For 21 crystals that contain sulfur, the minimum direct gap, density and volume per atom were calculated at the r2SCAN level using VASP. The results are collected in the following table. The mean atomic mass follows from the formula alone and is not computed.

| crystal | structure | minimum direct gap (eV) | density (g/cm³) | volume per atom (Å³) | mean atomic mass (u) |
|---|---|---|---|---|---|
| Li3SbS3 | R-3 | 2.6 | 2.708 | 20.92 | 34.1 |
| Nb2S5 | Pbam | 0.6 | 3.055 | 26.87 | 49.4 |
| GeS2 | I-42d | 3.2 | 3.121 | 24.25 | 45.6 |
| BaS | zinc blende | 3.7 | 3.230 | 43.54 | 84.7 |
| Cs3AgS | P6_3/mmc | 2.0 | 3.286 | 54.44 | 107.7 |
| MgCdS2 | P3m1 | 2.5 | 3.468 | 24.04 | 50.2 |
| ZnGa2S4 | I-4 | 2.9 | 3.781 | 20.90 | 47.6 |
| CaAlInTe2S2 | C2 | 2.8 | 3.809 | 31.21 | 71.6 |
| ZnCu2SiS4 | I-4 | 2.1 | 4.043 | 17.90 | 43.6 |
| NbCu3S2O2 | Cmm2 | 1.9 | 4.160 | 18.94 | 47.5 |
| ZnAg2SiS4 | I-4 | 2.3 | 4.380 | 20.73 | 54.7 |
| CdS | P4_2/mnm | 1.7 | 4.486 | 26.74 | 72.2 |
| ZnCd3S4 | P-43m | 1.7 | 4.611 | 23.90 | 66.4 |
| ZnBe5Cd3Hg3S12 | P31m | 1.2 | 4.931 | 20.12 | 59.8 |
| Cd4TeS3 | P-43m | 1.1 | 5.046 | 27.70 | 84.2 |
| Be3HgSe2S2 | Pmm2 | 1.9 | 5.085 | 18.35 | 56.2 |
| Cd5TeSeS3 | Imm2 | 0.9 | 5.145 | 27.91 | 86.5 |
| Sn4Se5S3 | Cm | 0.7 | 5.161 | 25.90 | 80.5 |
| GaIn3Te2S2 | F222 | 0.2 | 5.239 | 29.06 | 91.7 |
| Zn5Hg3SeS7 | P3m1 | 0.6 | 5.742 | 22.27 | 77.0 |
| Pb5Te2S3 | I4/mmm | 0.4 | 7.700 | 29.92 | 138.7 |

- In general, the larger the minimum direct gap, the lower the density, although the trend is not strict.
- An exception: ZnAg2SiS4 has a larger minimum direct gap than Nb2S5 (2.3 eV and 0.6 eV), but the density of ZnAg2SiS4, 4.380 g/cm³, is higher than that of Nb2S5, 3.055 g/cm³.
- Split the table into the 4 crystals that contain selenium and the rest. The mean minimum direct gap is 1.0 eV for the first group and 1.9 eV for the second.